### Net spin moment per atom and degree of spin polarisation near the Fermi level of crystals of space group P3m1

Here are the net spin moment per atom and degree of spin polarisation near the Fermi level for 16 crystals of space group P3m1. All values were calculated with LDA, using VASP 6.6.1. I should mention that the geometries were relaxed with PBE+D3(BJ) before these calculations were done.

| crystal | net moment per atom (μB) | degree of spin polarisation (%) |
|---|---|---|
| VMo2Se3S3 | 0.03 | 8.22 |
| Re2TeS3 | 0.04 | 5.73 |
| VPSe2S2 | 0.07 | 1.08 |
| Ti2VSe4S2 | 0.08 | 5.44 |
| HfTaVTe6 | 0.08 | 6.59 |
| HfTaVSe6 | 0.10 | 10.72 |
| HfTiVTe6 | 0.10 | 14.91 |
| VBiSe2S2 | 0.11 | 28.70 |
| VMoTe3S | 0.11 | 35.11 |
| TaVSe2S2 | 0.12 | 17.41 |
| ZrHfVTe6 | 0.12 | 31.81 |
| ScVSe2S2 | 0.13 | 14.56 |
| HfVSnTe6 | 0.14 | 40.26 |
| HfVSe3S | 0.15 | 26.54 |
| HfVPtTe6 | 0.16 | 50.95 |
| VSnSeS3 | 0.17 | 66.46 |

Of all the crystals here, VSnSeS3 has the largest net spin moment per atom (0.17 μB), while VMo2Se3S3 has the smallest (0.03 μB). There is a general tendency for the degree of spin polarisation near the Fermi level and the net spin moment per atom to rise together, though not in every case. VBiSe2S2 and ScVSe2S2 go against this. The degree of spin polarisation near the Fermi level of VBiSe2S2 is higher (28.70 % against 14.56 %), but its net spin moment per atom is smaller than that of ScVSe2S2 (0.11 μB against 0.13 μB).